Results for crystals that contain scandium: transverse speed of sound, formation energy and longitudinal speed of sound

We calculated the transverse speed of sound, formation energy and longitudinal speed of sound of 14 crystals that contain scandium with SevenNet-0, using SevenNet 0.13.0. The values are collected below.

| crystal | structure | transverse speed of sound (km/s) | formation energy (eV/atom) | longitudinal speed of sound (km/s) |
|---|---|---|---|---|
| Sc3In2N5 | I4/mmm | 4.1 | -1.0719 | 7.38 |
| Sc3Zn2AlO8 | R-3m | 4.0 | -2.8379 | 7.50 |
| Sc2ZnO4 | spinel | 3.8 | -2.9419 | 7.31 |
| Sc2AlGaSiO8 | Cm | 3.8 | -2.7904 | 7.51 |
| MgScGaO4 | R3m | 3.8 | -2.7294 | 7.44 |
| Sc3InO6 | R3 | 3.8 | -3.0641 | 7.36 |
| LaYSc2O6 | Pmn2_1 | 3.7 | -3.5717 | 6.86 |
| Sc3C2Br | P-3m1 | 3.3 | -1.0117 | 6.18 |
| ScIn3O6 | R-3 | 3.0 | -2.0737 | 6.10 |
| Y3ScGa2N6 | C2/m | 2.8 | -1.1462 | 6.33 |
| BaScNbSnO6 | R3m | 2.6 | -2.6875 | 5.41 |
| YScAl2As4 | I4/mmm | 2.4 | -0.7630 | 5.02 |
| Sc2GaInSe6 | R3 | 1.7 | -1.0153 | 4.00 |
| ScGaAu2Se4 | P-3m1 | 1.3 | -0.7122 | 3.20 |

The formation energy is highest for ScGaAu2Se4 and lowest for LaYSc2O6, with values of -0.7122 eV/atom and -3.5717 eV/atom. The longitudinal speed of sound mostly runs against the formation energy. A crystal whose formation energy is higher usually has a lower longitudinal speed of sound. The tendency does not hold for Sc2AlGaSiO8 and LaYSc2O6. With a formation energy of -2.7904 eV/atom against -3.5717 eV/atom, Sc2AlGaSiO8 still has a longitudinal speed of sound of 7.51 km/s, which is higher than the 6.86 km/s of LaYSc2O6. The same happens for Sc3In2N5 compared with BaScNbSnO6. With -1.0719 eV/atom against -2.6875 eV/atom, Sc3In2N5 has the higher formation energy of the two, while its longitudinal speed of sound (7.38 km/s) is higher than that of BaScNbSnO6 (5.41 km/s).